What follows is a table of 7 crystals of two elements, each given with its Young's modulus, volume per atom and net spin moment per atom. None of these figures was measured: they come from calculations with PBEsol, carried out in VASP.

```
crystal   structure  Young's modulus (GPa)  volume per atom (Å³)  net moment per atom (μB)
VO2        P4_2/mnm                    308                 9.641                       0.3
Fe3Si    Cu3Au type                    175                10.945                       1.5
GaFe3    Cu3Au type                    180                11.646                       1.7
CoPt        WC type                    286                13.063                       1.1
Ti3Ga         Fm-3m                     99                15.720                       0.3
VAu3         P4/mmm                    122                16.103                       0.0
TiCl2      fluorite                     86                19.106                       0.7
```

Broadly speaking, volume per atom and Young's modulus move in opposite directions in this table. The tendency does not hold everywhere. For CoPt, the volume per atom is 13.063 Å³, above the 10.945 Å³ of Fe3Si, but the Young's modulus of CoPt, 286 GPa, is higher than that of Fe3Si, 175 GPa. The highest Young's modulus in the table belongs to VO2 (308 GPa), the lowest to TiCl2 (86 GPa).